Calculated minimum direct gap, transverse speed of sound, shear modulus and longitudinal speed of sound of crystals that contain tin

Listed here are 12 crystals that contain tin together with their minimum direct gap, transverse speed of sound, shear modulus and longitudinal speed of sound, which were computed with PBEsol using the unnamed plane-wave code.

```
crystal               minimum direct gap (eV)  transverse speed of sound (km/s)  shear modulus (GPa)  longitudinal speed of sound (km/s)
Rb2SnCl6 (Fm-3m)                          2.4                             1.458                    7                                2.60
Sn2CO6 (C2)                               1.8                             1.655                   15                                3.09
CdSnSe2 (R3m)                             0.7                             1.536                   13                                3.23
Si2GeSnO8 (P1)                            3.2                             2.515                   21                                3.48
CaCu2SnSe3S (Cm)                          0.4                             1.438                   10                                3.83
ZnSnAsP (I2_12_12_1)                      0.3                             2.670                   36                                4.75
BaZr2SnO6 (Pmm2)                          2.9                             3.250                   65                                6.00
Sc2GeSnO7 (Cm)                            3.6                             3.181                   45                                6.30
SnO2 (Pbcn)                               1.3                             3.416                   82                                6.46
NaLaSn2O6 (P4/mmm)                        2.2                             3.575                   80                                6.53
GeSnO4 (P2_1/c)                           1.0                             4.065                  118                                7.37
Ge2SnN4 (Imma)                            0.7                             4.485                  138                                7.53
```

The shear modulus is highest for Ge2SnN4, at 138 GPa, and lowest for Rb2SnCl6, at 7 GPa. In general, a higher transverse speed of sound goes along with a higher shear modulus in this set. This is not without exceptions. Rb2SnCl6, whose transverse speed of sound of 1.458 km/s is higher than that of CaCu2SnSe3S (1.438 km/s), has a shear modulus of 7 GPa, which is lower than the 10 GPa of CaCu2SnSe3S. Calculations of this kind do not show whether all of these crystals can actually be made, and some of them exist only on paper.